### Lattice parameter c and mean nearest-neighbour distance of crystals of space group Ccce

Below you find the lattice parameter c and mean nearest-neighbour distance of 9 crystals of space group Ccce. None of these values were measured. They were calculated with PBEsol in VASP 6.6.1.

| crystal | c (Å) | mean nearest-neighbour distance (Å) |
|---|---|---|
| CuSi4 | 5.423 | 2.420 |
| Al4Cu | 5.536 | 2.446 |
| AuSi4 | 5.637 | 2.451 |
| Ag4Au | 5.343 | 2.690 |
| NiSn4 | 6.240 | 2.690 |
| CuSn4 | 6.277 | 2.754 |
| PdSn4 | 6.410 | 2.779 |
| PdPb4 | 6.568 | 2.863 |
| GaSn4 | 6.531 | 2.885 |

A pattern appears when we sort by lattice parameter c. As the lattice parameter c becomes larger, the mean nearest-neighbour distance mostly becomes larger. Some crystals may break the pattern. Not every crystal follows this trend. Compare Al4Cu with Ag4Au. Al4Cu has the larger lattice parameter c of the two, 5.536 Å against 5.343 Å. Yet its mean nearest-neighbour distance is smaller, 2.446 Å against 2.690 Å. Let us start with the mean nearest-neighbour distance. GaSn4 has the largest mean nearest-neighbour distance in the table, at 2.885 Å. CuSi4 has the smallest, at 2.420 Å.